Crystals that contain sodium: band gap and mean nearest-neighbour distance

Calculations with PBE, run in CP2K, supplied the band gap and mean nearest-neighbour distance of the 9 crystals that contain sodium collected in the table below.

```
crystal	band gap (eV)	mean nearest-neighbour distance (Å)
Na2YAgBr6 (Fm-3m)	2.507	3.0146
Na3BiO4 (Cmmm)	0.506	2.2671
Na3LiH4 (Pm-3m)	3.600	2.3482
NaWO2 (R-3m)	0.000	2.1933
NaTiCuN2 (P-4m2)	1.126	2.1354
NaAsSe2 (R-3m)	0.679	2.8186
NaAgS (I4/mmm)	1.790	2.5181
NaLuC4 (Cm)	2.375	1.6786
Cs2NaPb3I9 (P-3m1)	1.409	3.4339
```

NaLuC4 has the smallest mean nearest-neighbour distance in the table (1.6786 Å), and Cs2NaPb3I9 the largest (3.4339 Å). No consistent relation between the band gap and the mean nearest-neighbour distance emerges from these values.